### Debye temperature and Young's modulus computed for crystals that contain cobalt

Calculations with EAM in LAMMPS were carried out for 10 crystals that contain cobalt, and the resulting Debye temperature and Young's modulus are tabulated below.

```
crystal                elastic Debye temperature (K)  Young's modulus (GPa)
Co3Ni4Ag (P2/m)                                  358                  144.5
Fe5CoNi4 (C2/m)                                  362                  133.4
CoPd5 (C2/m)                                     311                  159.1
Fe4Co3Pd (Cmmm)                                  399                  176.7
Fe2Co5Cu3 (P3m1)                                 365                  141.4
Co5Pd (R32)                                      362                  154.5
Co2Ni2Ag (R-3m)                                  349                  143.2
TaCo6Mo (P4/mmm)                                 330                  149.7
AlCoPt (half-Heusler)                            177                   49.3
FeCo3 (C2/m)                                     366                  139.9
```

Among the crystals listed, the Young's modulus is highest for Fe4Co3Pd at 176.7 GPa and lowest for AlCoPt at 49.3 GPa. No clear relation between the Debye temperature and the Young's modulus is seen in this table. The 3 crystals that contain palladium have a mean Young's modulus of 163.4 GPa, the others one of 128.8 GPa.